## The volume per atom and density of crystals that contain vanadium

I used the unnamed code with r2SCAN to calculate the volume per atom and density for 11 crystals that contain vanadium. The table gives the values I obtained. I added the mean atomic mass for comparison. It is taken from the formula and is not an output of the calculations.

| crystal | volume per atom (Å³) | mean atomic mass (u) | density (g/cm³) |
|---|---|---|---|
| VH2 (fluorite) | 6.1 | 18 | 4.8 |
| V2O5 (Cmmm) | 11.3 | 26 | 3.8 |
| V2O5 (C2/c) | 10.2 | 26 | 4.2 |
| VN2 (I4/mcm) | 7.5 | 26 | 5.8 |
| VO2 (rutile) | 9.7 | 28 | 4.7 |
| V2O3 (corundum) | 10.0 | 30 | 5.0 |
| VN (rock salt) | 8.6 | 32 | 6.2 |
| VSi2 (P6_222) | 12.5 | 36 | 4.8 |
| VI (CsCl type) | 24.7 | 89 | 6.0 |
| Tl3VSe4 (I-43m) | 30.0 | 122 | 6.8 |
| VAu (zinc blende) | 24.0 | 124 | 8.6 |

I found the highest density for VAu, at 8.6 g/cm³, while the lowest belongs to V2O5 (Cmmm), at 3.8 g/cm³. As far as I can see, the mean atomic mass tends to be higher where the density is higher, with some exceptions. An example that breaks the pattern is VN2 compared with VSi2. Its density (5.8 g/cm³) is higher than that of VSi2 (4.8 g/cm³), and still its mean atomic mass (26 u) is lower than the 36 u of VSi2. I found that VSi2 is the less dense crystal even though its atoms are heavier than those of VN2. This is because each atom in VSi2 takes up 12.5 Å³, while in VN2 it takes up 7.5 Å³. As density is mean atomic mass over volume per atom, the extra room is the reason. VH2 is another exception: its density is higher than that of V2O5 (Cmmm) (4.8 g/cm³ against 3.8 g/cm³), but its mean atomic mass is lower (18 u against 26 u). Density is the mean atomic mass divided by the volume per atom. For V2O5 (Cmmm) the volume per atom is 11.3 Å³, and for VH2 it is 6.1 Å³. This is why V2O5 (Cmmm) is less dense than VH2, even though its atoms are heavier. Averaged over the 4 crystals that contain oxygen, the density is 4.4 g/cm³. For the remaining crystals the average is 6.1 g/cm³.